We report lattice parameter a, Young's modulus and longitudinal speed of sound of 10 crystals with the Heusler structure, all computed with r2SCAN using the unnamed plane-wave code.

| crystal | a (Å) | Young's modulus (GPa) | longitudinal speed of sound (km/s) |
|---|---|---|---|
| AlGaCo2 | 5.665 | 276.53 | 6.65 |
| Al2CoRu | 5.821 | 319.36 | 7.26 |
| LiCo2Sn | 5.877 | 199.00 | 5.55 |
| AlGaRu2 | 5.980 | 290.02 | 6.36 |
| LiAl2Rh | 5.993 | 169.09 | 6.56 |
| PtWGe2 | 6.224 | 187.01 | 4.50 |
| Ti2NbPt | 6.333 | 175.12 | 5.18 |
| Ti2TaW | 6.422 | 87.12 | 4.33 |
| LiIn2Rh | 6.464 | 110.28 | 4.35 |
| LuYCu2 | 6.829 | 101.72 | 4.03 |

- Al2CoRu has the highest longitudinal speed of sound (7.26 km/s), LuYCu2 the lowest (4.03 km/s).
- A higher longitudinal speed of sound tends to go with a smaller lattice parameter a.
- The trend does not hold for LiAl2Rh and LiCo2Sn: with a higher longitudinal speed of sound (6.56 km/s against 5.55 km/s), LiAl2Rh has a larger lattice parameter a (5.993 Å against 5.877 Å).
- A mean longitudinal speed of sound of 6.71 km/s holds for the 4 crystals that contain aluminium, compared with 4.66 km/s for the others.